# Volume per atom and elastic constant C44 of crystals that contain hafnium

Calculations with PBE in the unnamed plane-wave code gave the volume per atom and elastic constant C44 of 9 crystals that contain hafnium, which are listed in the table.

```
crystal	structure	volume per atom (Å³)	C44 (GPa)
CaHfAl2O6	P4/mmm	10.0	135.0
HfVN2	P-6m2	10.2	106.9
HfAl2SnO6	P4/mmm	10.3	126.3
HfAl2PbO6	P4/mmm	10.4	130.1
ZrHfSi2O8	I-4m2	11.1	102.5
KHf2TiO6	Fm-3m	13.9	55.1
Ba2SrHf3O9	P4/mmm	14.7	84.5
Ba3ZrHf2O9	P-3m1	15.0	103.4
HfSi2	P6_422	16.2	80.6
```

In most pairs of crystals, the one with the higher elastic constant C44 had the smaller volume per atom. An example that did not follow was HfAl2PbO6 against HfVN2. The elastic constant C44 was 130.1 GPa for HfAl2PbO6 and 106.9 GPa for HfVN2, yet the volume per atom of HfAl2PbO6 (10.4 Å³) was larger than that of HfVN2 (10.2 Å³). The volume per atom ranged from 10.0 Å³ for CaHfAl2O6 to 16.2 Å³ for HfSi2. With almost equal elastic constants C44, 102.5 GPa for ZrHfSi2O8 and 103.4 GPa for Ba3ZrHf2O9, the two crystals still differed clearly in volume per atom: 11.1 Å³ against 15.0 Å³. The 3 crystals that contain aluminium averaged 10.2 Å³ in volume per atom, while all other crystals averaged 13.5 Å³. PBE usually gives volumes slightly larger than measured, and so densities slightly too low. Whether every crystal in this data set can be made was not shown by these calculations. Some are known only on paper.